For 10 crystals of space group I4/mmm, the formation energy and density of states near the Fermi level were calculated with r2SCAN in GPAW 26.7.0. The results are listed in the table below. The mean atomic mass is not a calculated result. It follows directly from the chemical formula.

```json
[
  {"crystal": "Cr2Al", "mean atomic mass (u)": 43.66, "formation energy (eV/atom)": 0.0429, "DOS within 0.2 eV of the Fermi level (states/eV per atom)": 0.8},
  {"crystal": "GaCu2", "mean atomic mass (u)": 65.61, "formation energy (eV/atom)": -0.0740, "DOS within 0.2 eV of the Fermi level (states/eV per atom)": 0.2},
  {"crystal": "TaGe2", "mean atomic mass (u)": 108.74, "formation energy (eV/atom)": -0.1566, "DOS within 0.2 eV of the Fermi level (states/eV per atom)": 0.3},
  {"crystal": "SrAg2Si2", "mean atomic mass (u)": 71.91, "formation energy (eV/atom)": -0.3086, "DOS within 0.2 eV of the Fermi level (states/eV per atom)": 0.3},
  {"crystal": "TaAl3", "mean atomic mass (u)": 65.47, "formation energy (eV/atom)": -0.3742, "DOS within 0.2 eV of the Fermi level (states/eV per atom)": 0.1},
  {"crystal": "Ti4AlSi3", "mean atomic mass (u)": 37.84, "formation energy (eV/atom)": -0.5229, "DOS within 0.2 eV of the Fermi level (states/eV per atom)": 0.5},
  {"crystal": "HfH2", "mean atomic mass (u)": 60.17, "formation energy (eV/atom)": -0.5347, "DOS within 0.2 eV of the Fermi level (states/eV per atom)": 0.2},
  {"crystal": "LuMn2Si2", "mean atomic mass (u)": 68.20, "formation energy (eV/atom)": -0.6243, "DOS within 0.2 eV of the Fermi level (states/eV per atom)": 0.5},
  {"crystal": "Nb2VCN2", "mean atomic mass (u)": 46.13, "formation energy (eV/atom)": -0.9739, "DOS within 0.2 eV of the Fermi level (states/eV per atom)": 0.5},
  {"crystal": "In2TeO2", "mean atomic mass (u)": 77.85, "formation energy (eV/atom)": -1.0616, "DOS within 0.2 eV of the Fermi level (states/eV per atom)": 0.2}
]
```

The table shows no clear relation between density of states near the Fermi level and formation energy. The formation energy is highest for Cr2Al (0.0429 eV/atom) and lowest for In2TeO2 (-1.0616 eV/atom).